## Table of crystals of space group Pm that contain arsenic with band gap, lattice parameter b, formation energy and lattice parameter a

What follows is a table of 10 crystals of space group Pm that contain arsenic. The band gap, lattice parameter b, formation energy and lattice parameter a in it were calculated at the PBE+D4 level with CP2K 2026.2.

```
crystal,band gap (eV),b (Å),formation energy (eV/atom),a (Å)
GaSb7As8,0.00,4.0237,0.00,7.406
CsLaAl2As2,0.29,4.0900,-0.41,5.616
Al7GaAs8,1.48,4.0174,-0.42,6.957
GaInSbAs,0.00,4.3254,-0.13,6.133
RbLaAl2As2,0.20,4.0564,-0.39,5.607
GaIn7As8,0.00,4.2960,-0.19,7.449
Al3GaSb2AsP,0.34,4.1411,-0.24,7.158
In6As5P,0.00,4.3139,-0.18,7.460
Al4Sb2AsP,0.65,4.1428,-0.28,5.824
KLaAl2As2,0.22,4.0486,-0.40,5.614
```

As a rough rule, crystals with a larger band gap here tend to have a lower formation energy, though not in every case. Al3GaSb2AsP and RbLaAl2As2 go against the trend. The band gap is larger for Al3GaSb2AsP (0.34 eV versus 0.20 eV), but the formation energy of Al3GaSb2AsP (-0.24 eV/atom) is higher than that of RbLaAl2As2 (-0.39 eV/atom). Along KLaAl2As2 0.22 eV, RbLaAl2As2 0.20 eV, CsLaAl2As2 0.29 eV, where only one element changes down a group, the band gap is not monotonic.